For each of 10 films that contain nitrogen, the file records the ionisation energy, electron affinity and band gap as calculated with optB88-vdW using SIESTA 5.4.2. All structures were relaxed with PBEsol in an earlier step, and were not relaxed again for these calculations.

| crystal | crystal structure | film | ionisation energy (eV) | electron affinity (eV) | band gap (eV) |
|---|---|---|---|---|---|
| Si2GeN4(010) | P2_1/m | 5.9 Å | 6.286 | 4.7 | 1.6 |
| InN(110) | zinc blende | 7.1 Å | 5.405 | 4.7 | 0.7 |
| ZnSiN2(11-20) | R3m | 9.2 Å | 5.484 | 4.2 | 1.3 |
| GaIn3N4(010) | Cm | 3.4 Å | 5.445 | 4.1 | 1.4 |
| Si3N4(0001) | P6_3/m | 5.8 Å | 6.295 | 4.0 | 2.3 |
| AlIn2Sb2N(11-20) | P3m1 | 4.1 Å | 5.141 | 3.6 | 1.6 |
| AlBN2(010) | Cm | 5.3 Å | 5.207 | 3.2 | 2.0 |
| Hf2N2O(100) | C2/m | 11.1 Å | 4.779 | 3.0 | 1.8 |
| Sc3Al2N5(110) | I4/mmm | 8.7 Å | 3.646 | 2.7 | 0.9 |
| ScAl3N4(010) | Cm | 6.4 Å | 5.117 | 2.5 | 2.6 |

Sorting the table by electron affinity shows that the ionisation energy is mostly higher where the electron affinity is larger, though not in every case. InN(110) and Si3N4(0001) go against this tendency. The electron affinity of InN(110) is larger (4.7 eV compared with 4.0 eV), but its ionisation energy, at 5.405 eV, is lower than the 6.295 eV of Si3N4(0001). Averaged over the 4 entries that contain aluminium, the electron affinity is 3.0 eV, compared with 4.1 eV for the rest.